## Calculated minimum direct gap and effective electron mass for crystals of three elements

What you see in the table are the minimum direct gap and effective electron mass of 12 crystals of three elements, calculated with revPBE+D3(BJ) using CP2K. These calculations use structures that were relaxed with a different method, PBE. We didn't compute the mean atomic mass. It is set by the formula of each crystal.

| crystal | structure | mean atomic mass (u) | minimum direct gap (eV) | electron mass (mₑ) |
|---|---|---|---|---|
| Al2GaN3 | P6_3mc | 27.62 | 3.1 | 0.3 |
| Mg5ZnO6 | C2/m | 23.57 | 3.5 | 0.3 |
| Al2GaF9 | P-3m1 | 24.56 | 6.1 | 0.9 |
| Si4SnC5 | R3m | 29.11 | 2.7 | 0.4 |
| Cu2PbO2 | C2/c | 73.26 | 0.7 | 0.4 |
| AlCuS2 | I-42d | 38.66 | 1.6 | 0.2 |
| AlGa5N6 | Cm | 38.30 | 2.1 | 0.2 |
| SrSnO3 | Pnma | 50.87 | 1.8 | 0.4 |
| CaGe2O5 | P-1 | 33.17 | 2.4 | 0.3 |
| CaZn3O4 | Pm | 37.53 | 1.4 | 0.2 |
| NaHO | Cmcm | 13.33 | 3.0 | 0.5 |
| Al5As2P3 | R3m | 37.77 | 2.3 | 0.3 |

In general, a higher mean atomic mass comes with a smaller minimum direct gap in this table, with some exceptions. Not every pair fits. For Al2GaF9 the mean atomic mass is 24.56 u and for NaHO it is 13.33 u, so Al2GaF9 is ahead there. Its minimum direct gap, however, is larger: 6.1 eV for Al2GaF9, 3.0 eV for NaHO.